Below you will find densities of states near the Fermi level of 7 crystals that contain gallium. The numbers come from RPBE calculations run in Elk 10.4.9. All structures used here come from an earlier relaxation with PBEsol. The mean atomic mass column is worked out from the formula and is not an output of the calculations.

| crystal | structure | DOS within 0.2 eV of the Fermi level (states/eV per atom) | mean atomic mass (u) |
|---|---|---|---|
| LiGaAg2 | Heusler | 0.267 | 73 |
| GaAg | Cmmm | 0.264 | 89 |
| Ga2Au | antifluorite | 0.298 | 112 |
| GaNi | CsCl type | 0.426 | 64 |
| Cr4AlGaC2 | P-6m2 | 0.779 | 41 |
| Cr4GaTlC2 | P-6m2 | 0.969 | 63 |
| BaAlGa | P-6m2 | 0.674 | 78 |

In most cases a higher mean atomic mass goes along with a lower density of states near the Fermi level. The trend breaks for Ga2Au and LiGaAg2. With 112 u against 73 u, the mean atomic mass of Ga2Au is higher, while its density of states near the Fermi level of 0.298 states/eV per atom is higher than the 0.267 states/eV per atom of LiGaAg2. The highest density of states near the Fermi level in the table belongs to Cr4GaTlC2, at 0.969 states/eV per atom, and the lowest to GaAg, at 0.264 states/eV per atom. For GaNi and Cr4GaTlC2 the mean atomic mass is almost equal (64 u vs. 63 u), whereas the density of states near the Fermi level is clearly different (0.426 states/eV per atom vs. 0.969 states/eV per atom).